### The mean nearest-neighbour distance and electron affinity of sheets that contain cadmium

For this report I calculated the mean nearest-neighbour distance and electron affinity of 7 sheets that contain cadmium with LDA, using VASP, and the results are collected in the table.

```
crystal                       form  mean nearest-neighbour distance (Å)  electron affinity (eV)
CdCl2      turned 180°, Cl over Cl                                 2.60                    4.26
Cd2I2BrCl             single layer                                 2.76                    4.06
CdBr2      turned 180°, Br over Cd                                 2.74                    4.28
Cd2I3Cl               single layer                                 2.82                    4.26
Cd2Br3Cl              single layer                                 2.69                    4.00
CdI2                  single layer                                 2.94                    4.03
CdSnSeS               single layer                                 2.55                    4.02
```

I also checked whether the electron affinity depends on the mean nearest-neighbour distance, but the values in the table show no clear link. I found the largest mean nearest-neighbour distance for CdI2, at 2.94 Å, while the smallest belongs to CdSnSeS, at 2.55 Å.